Values of distance to the site's neighbours and change in volume per atom for point defects in crystals that contain nitrogen

The table below lists the distance to the site's neighbours and change in volume per atom of 11 point defects in crystals that contain nitrogen, calculated with PBEsol in VASP.

| crystal | crystal structure | defect | mean distance to neighbours (Å) | change in volume (%) |
|---|---|---|---|---|
| GaN | wurtzite | 25% Si | 1.86 | −1.64 |
| AlGa3In4N8 | P3m1 | Zn-doped, cell of 48 atoms | 2.01 | −1.33 |
| Ti2TaWN4 | P3m1 | O-doped, cell of 32 atoms | 2.20 | 0.18 |
| TiN | I4/mmm | 12.5% C, −0.75% biaxial strain in the (001) plane | 2.08 | 0.32 |
| ScAlIn2N4 | Pm | 6.25% O | 2.14 | 0.59 |
| InAlN2 | R3m | 7.14% C | 2.04 | 0.70 |
| Al7GaN8 | Pm | 6.25% C | 1.96 | 1.12 |
| Zr3HfN4 | R-3m | Sn-doped, cell of 32 atoms | 2.33 | 1.44 |
| Sc4AlN5 | R-3m | Hg-doped, cell of 40 atoms | 2.30 | 2.61 |
| TaWN2 | P-6m2 | P-doped, cell of 36 atoms | 2.34 | 2.69 |
| Al5GaP2N4 | P31m | 20% Pb | 2.54 | 9.71 |

At 9.71 %, Al5GaP2N4 with 20% Pb has the largest change in volume per atom in the table, and GaN with 25% Si, at −1.64 %, has the smallest. In most cases, a crystal with a larger distance to the site's neighbours than another also has the larger change in volume per atom of the two. Against this tendency, the change in volume per atom of O-doped Ti2TaWN4 is smaller than that of Al7GaN8 with 6.25% C, 0.18 % as opposed to 1.12 %, even though O-doped Ti2TaWN4 has the larger distance to the site's neighbours of the two (2.20 Å as opposed to 1.96 Å).